**Crystals with the rock-salt structure that contain selenium, calculated lattice parameter a and Poisson's ratio**

All values in this table were calculated with r2SCAN, using VASP. It covers the lattice parameter a and Poisson's ratio of 10 crystals with the rock-salt structure that contain selenium.

| crystal | a (Å) | Poisson's ratio |
|---|---|---|
| LaSe | 6.103 | 0.298 |
| BaSe | 6.672 | 0.249 |
| SnSe | 6.016 | 0.252 |
| NdSe | 6.016 | 0.361 |
| BeSe | 4.917 | 0.199 |
| SrSe | 6.279 | 0.227 |
| EuSe | 6.102 | 0.219 |
| HgSe | 5.750 | 0.373 |
| GeSe | 5.617 | 0.208 |
| YSe | 5.759 | 0.317 |

The data showed no consistent trend between the Poisson's ratio and the lattice parameter a. HgSe came out with the highest Poisson's ratio, 0.373. At the other end, BeSe gave 0.199.